## Calculated band gap, maximum zone-centre phonon frequency without LO shift and isotopically pure lattice thermal conductivity at 300 K: crystals that contain germanium

Calculations with PBEsol in the unnamed code gave band gap, maximum zone-centre phonon frequency without LO shift and isotopically pure lattice thermal conductivity at 300 K for 6 crystals that contain germanium. The table collects the results.

| crystal | structure | band gap (eV) | max. phonon at Γ, no LO shift (cm⁻¹) | lattice thermal conductivity at 300 K, single isotopes (W/(m K)) |
|---|---|---|---|---|
| ZnAg2GeTe4 | I-4 | 0.000 | 211.86 | 2 |
| Ge11Sn3 | R3m | 0.000 | 273.01 | 19 |
| Ge3Sn | P-3m1 | 0.000 | 269.94 | 19 |
| Si3Ge5 | R3m | 0.315 | 469.00 | 37 |
| Si3GeO8 | Cmmm | 3.865 | 899.08 | 46 |
| Si7Ge | R3m | 0.420 | 500.47 | 64 |

A higher maximum zone-centre phonon frequency without LO shift mostly goes with a higher isotopically pure lattice thermal conductivity at 300 K. This is a tendency, not a strict rule. Compare Si3GeO8 with Si7Ge. The maximum zone-centre phonon frequency without LO shift of Si3GeO8 is higher: 899.08 cm⁻¹ against 500.47 cm⁻¹. The isotopically pure lattice thermal conductivity at 300 K of Si3GeO8 is lower: 46 W/(m K) against 64 W/(m K). The mean isotopically pure lattice thermal conductivity at 300 K is 49 W/(m K) for crystals that contain silicon. There are 3 of them. The remaining crystals average 13 W/(m K).